Crystals of space group Imma: calculated density and mean nearest-neighbour distance

For 15 crystals of space group Imma, the density and mean nearest-neighbour distance were calculated with PET-OMat-S, using UPET, and are summarised in the table. The mean atomic mass follows directly from the formula of each crystal and is not a calculated result.

| crystal | density (g/cm³) | mean atomic mass (u) | mean nearest-neighbour distance (Å) |
|---|---|---|---|
| Na2CrNiF7 | 3.375 | 26.33 | 2.030 |
| Ge2SiN4 | 5.677 | 32.77 | 1.911 |
| FeNiO2 | 6.071 | 36.63 | 2.136 |
| AlGaS3 | 3.458 | 38.58 | 2.319 |
| Si4Sn | 3.322 | 46.21 | 2.432 |
| TbAl4 | 4.625 | 53.37 | 2.779 |
| Si5Sn2 | 3.774 | 53.98 | 2.446 |
| CaGa2 | 4.599 | 59.84 | 2.811 |
| AlGaSe3 | 4.974 | 66.72 | 2.468 |
| W2Si3Ge | 10.304 | 87.43 | 2.619 |
| AlGaTe3 | 5.454 | 95.90 | 2.698 |
| TaCoCu | 12.735 | 101.14 | 2.528 |
| Sn | 6.924 | 118.71 | 3.094 |
| LiBiI4 | 4.908 | 120.59 | 3.060 |
| AgAu | 14.203 | 152.42 | 2.928 |

At the ends of the range of the mean nearest-neighbour distance stand Sn (3.094 Å) and Ge2SiN4 (1.911 Å). The mean nearest-neighbour distance and the mean atomic mass tend to rise together, with a larger mean nearest-neighbour distance usually accompanied by a higher mean atomic mass. One departure from this is found for CaGa2 compared with TaCoCu. The mean nearest-neighbour distance is larger for CaGa2 (2.811 Å against 2.528 Å), but the mean atomic mass is lower (59.84 u against 101.14 u). A steady increase of the mean nearest-neighbour distance is seen when one element is replaced by the next in its group: AlGaS3 2.319 Å, AlGaSe3 2.468 Å, AlGaTe3 2.698 Å.